This table summarises the formation energy and lattice parameter a of 8 crystals of space group Pm-3m. Each value comes from an r2SCAN+rVV10 calculation run in VASP 6.6.1.

```
crystal  formation energy (eV/atom)  a (Å)
Hf3TiO8                      −3.709   4.97
Hf3SnO8                      −3.347   5.04
Ca3PbO                       −1.774   4.84
Ca3GeO                       −1.773   4.70
La3InN                       −1.096   5.12
LaB6                         −0.634   4.15
LaGa6                         0.223   5.79
LaC6                          1.860   4.18
```

Sorting by formation energy does not bring the lattice parameter a into any recognisable order. In terms of formation energy, the extremes are LaC6 (1.860 eV/atom) and Hf3TiO8 (−3.709 eV/atom).